Calculations with PBEsol, carried out in Quantum ESPRESSO, gave the density of states near the Fermi level and volume per atom of 10 crystals that contain niobium shown in the table. The values of mean atomic mass were taken from the formulas and were not part of the computed results.

| crystal | structure | DOS within 0.2 eV of the Fermi level (states/eV per atom) | volume per atom (Å³) | mean atomic mass (u) |
|---|---|---|---|---|
| HfNb2N3 | I4/mmm | 0.365 | 10.8 | 67.72 |
| Hf2NbMoN4 | P-6m2 | 0.428 | 10.7 | 75.23 |
| Nb2WMo2 | R-3m | 0.527 | 16.2 | 112.31 |
| TaNbB2 | Amm2 | 0.225 | 11.1 | 73.87 |
| TaNbMo2 | P4/mmm | 0.592 | 16.3 | 116.44 |
| ZrNb2CN2 | I4/mmm | 0.399 | 11.2 | 52.84 |
| Nb6W | Fmmm | 1.191 | 17.2 | 105.90 |
| TaNb3N4 | C2/m | 0.425 | 10.5 | 64.46 |
| Ta2Nb3C5 | P-6m2 | 0.789 | 11.3 | 70.07 |
| NbAs | rock salt | 0.871 | 17.8 | 83.91 |

In most cases, a higher density of states near the Fermi level was accompanied by a larger volume per atom. The trend was broken by TaNb3N4 and TaNbB2: although the density of states near the Fermi level was higher for TaNb3N4 (0.425 states/eV per atom) than for TaNbB2 (0.225 states/eV per atom), the volume per atom of TaNb3N4 was smaller, at 10.5 Å³ against 11.1 Å³. The 4 crystals that contain nitrogen had a mean volume per atom of 10.8 Å³, compared with 15.0 Å³ for the remainder. Among these crystals, the volume per atom reached its maximum of 17.8 Å³ for NbAs and its minimum of 10.5 Å³ for TaNb3N4.